**Outward shift of the neighbours and gap between filled and empty levels of point defects in crystals that contain hafnium**

The table lists outward shift of the neighbours and gap between filled and empty levels for 8 point defects in crystals that contain hafnium. All values were calculated with PBEsol in the unnamed plane-wave code.

```
crystal,crystal structure,defect,mean outward shift of neighbours (Å),gap between filled and empty levels (eV)
HfTiSe4,Pc,"Hf vacancy, cell of 23 atoms",0.060,0.000
ZrHf3O8,Pmm2,"Zr-on-Hf antisite (site 1 of 2), cell of 48 atoms",0.009,4.340
Cs4ZrHfI12,R-3m,"I vacancy (next to 1 Zr), cell of 35 atoms",0.383,0.000
HfGeO4,P6_3mc,"Ge-on-Hf antisite, cell of 36 atoms",-0.176,3.951
HfSnO4,P-42_1m,"Sn vacancy, cell of 47 atoms",0.170,0.000
ZrHfO4,P-4m2,"Hf-on-Zr antisite, cell of 48 atoms",-0.008,4.254
HfSi4GeN8,Pm,"Ge-on-Si antisite (site 2 of 4), cell of 42 atoms",0.086,2.759
HfO2,P4_2/nmc,"Hf vacancy, cell of 47 atoms",0.097,0.049
```

On the whole, outward shift of the neighbours runs against gap between filled and empty levels: where the gap between filled and empty levels is larger, the outward shift of the neighbours tends to be smaller. Compare the Zr-on-Hf antisite in ZrHf3O8 with the Ge-on-Hf antisite in HfGeO4. The Zr-on-Hf antisite in ZrHf3O8 has the larger gap between filled and empty levels, 4.340 eV against 3.951 eV, and still its outward shift of the neighbours of 0.009 Å is larger than the −0.176 Å of the Ge-on-Hf antisite in HfGeO4.